For 9 crystals of space group I-42d, the table reports the volume per atom and density as calculated with MACE-MPA-0 in MACE. Unlike the other columns, the mean atomic mass follows directly from the formula, not from the calculations.

| crystal | volume per atom (Å³) | mean atomic mass (u) | density (g/cm³) |
|---|---|---|---|
| BeSiN2 | 8.5 | 16.3 | 3.2 |
| MgZnO2 | 12.3 | 30.4 | 4.1 |
| MgCl2 | 33.5 | 31.7 | 1.6 |
| AgBS2 | 16.2 | 45.7 | 4.7 |
| Si2SnC | 17.1 | 46.7 | 4.5 |
| GaAgO2 | 14.2 | 52.4 | 6.1 |
| MgHfN2 | 14.3 | 57.7 | 6.7 |
| AlCuSe2 | 22.3 | 62.1 | 4.6 |
| MnCdTe2 | 34.9 | 105.6 | 5.0 |

The density ranges from 1.6 g/cm³ for MgCl2 to 6.7 g/cm³ for MgHfN2. The density and the mean atomic mass mostly rise together: a higher density usually comes with a higher mean atomic mass. One exception involves GaAgO2 and AlCuSe2. The density of GaAgO2 (6.1 g/cm³) exceeds that of AlCuSe2 (4.6 g/cm³), while its mean atomic mass (52.4 u) is lower than that of AlCuSe2 (62.1 u). AlCuSe2 has the heavier atoms, yet GaAgO2 has the higher density. The reason is the larger volume per atom of AlCuSe2, 22.3 Å³ compared with 14.2 Å³.